# Summary of calculated lattice parameter b, mean nearest-neighbour distance and density in crystals of space group Fddd that contain oxygen

For 11 crystals of space group Fddd that contain oxygen, the table gives the lattice parameter b, mean nearest-neighbour distance and density. These are calculated values, obtained with MACE-MPA-0 in MACE.

| crystal | b (Å) | mean nearest-neighbour distance (Å) | density (g/cm³) |
|---|---|---|---|
| LaHO | 9.2551 | 2.367 | 5.0 |
| YHO | 8.6163 | 2.206 | 4.1 |
| LiAuO | 8.2088 | 2.051 | 9.2 |
| InHO | 7.7389 | 2.048 | 5.9 |
| ScHO | 7.9154 | 2.027 | 3.1 |
| CaMn2O4 | 9.1437 | 1.999 | 4.1 |
| SnO2 | 11.4717 | 1.946 | 3.6 |
| Na2SO4 | 10.0252 | 1.747 | 2.5 |
| GeO2 | 10.1949 | 1.744 | 3.4 |
| Ag2SO4 | 11.6785 | 1.739 | 5.1 |
| SiO2 | 9.5111 | 1.622 | 2.4 |

The mean nearest-neighbour distance is largest for LaHO, with 2.367 Å, and smallest for SiO2, with 1.622 Å. On the whole, a larger lattice parameter b goes with a smaller mean nearest-neighbour distance, but not in every case.

One exception is LaHO, with a lattice parameter b of 9.2551 Å and a mean nearest-neighbour distance of 2.367 Å, compared with ScHO, with a lattice parameter b of 7.9154 Å and a mean nearest-neighbour distance of 2.027 Å. Its lattice parameter b is larger, but its mean nearest-neighbour distance is larger. Along SiO2 1.622 Å, GeO2 1.744 Å, SnO2 1.946 Å, where one element moves down its group and the rest stays the same, the mean nearest-neighbour distance goes up at every step.